Below are calculated electronic permittivity, effective electron mass and elastic constant C44 for 7 crystals of space group Im-3m. The values come from PBEsol calculations run in VASP.

| crystal | electronic relative permittivity | electron mass (mₑ) | C44 (GPa) |
|---|---|---|---|
| Cs3RbBr4 | 3.135 | 0.325 | 8.17 |
| Cs3RbCl4 | 2.918 | 0.381 | 8.96 |
| Cs3RbI4 | 3.459 | 0.331 | 6.93 |
| Rb4Br3Cl | 2.934 | 0.318 | 7.63 |
| Cs4ZnCl6 | 2.442 | 0.499 | 9.40 |
| K4Br3Cl | 2.898 | 0.338 | 6.16 |
| Cs3RbF4 | 2.648 | 0.410 | 4.01 |

The electronic permittivity ranges from 2.442 for Cs4ZnCl6 to 3.459 for Cs3RbI4. Where the electronic permittivity is higher, the effective electron mass is usually smaller. Cs3RbI4 has a higher electronic permittivity than Rb4Br3Cl, 3.459 against 2.934, but a larger effective electron mass, 0.331 mₑ against 0.318 mₑ. This runs against the trend. The mean electronic permittivity is 2.798 for the 4 crystals that contain chlorine and 3.081 for all others. In the series Cs3RbF4 2.648, Cs3RbCl4 2.918, Cs3RbBr4 3.135, Cs3RbI4 3.459, one element moves down its group, and the electronic permittivity rises at each step.